## Results for crystals that contain germanium: bulk modulus, longitudinal speed of sound and Debye temperature

The values in this table were calculated, not taken from elsewhere: bulk modulus, longitudinal speed of sound and Debye temperature for 8 crystals that contain germanium, from MACE-MPA-0 runs in MACE 0.3.16.

<table>
<tr><th>crystal</th><th>structure</th><th>bulk modulus (GPa)</th><th>longitudinal speed of sound (km/s)</th><th>elastic Debye temperature (K)</th></tr>
<tr><td>Sr2SiGeO6</td><td>Fm-3m</td><td>171.71</td><td>7.688</td><td>699</td></tr>
<tr><td>Mo3Si4Ge2</td><td>C2</td><td>220.82</td><td>7.536</td><td>603</td></tr>
<tr><td>GeTeO4</td><td>Cmmm</td><td>163.65</td><td>6.392</td><td>460</td></tr>
<tr><td>YMn6Ge5Sn</td><td>P-6m2</td><td>103.02</td><td>5.235</td><td>425</td></tr>
<tr><td>Si7Ge7SnC</td><td>R3m</td><td>64.85</td><td>5.100</td><td>334</td></tr>
<tr><td>HfTiGe2</td><td>Pmma</td><td>128.74</td><td>4.370</td><td>236</td></tr>
<tr><td>MgGeSbAs</td><td>P1</td><td>39.35</td><td>3.494</td><td>162</td></tr>
<tr><td>Ge2Sn2Te3Se</td><td>Cm</td><td>26.29</td><td>2.708</td><td>158</td></tr>
</table>

Ordering the table by longitudinal speed of sound gave the same sequence as ordering it by Debye temperature, without a single exception.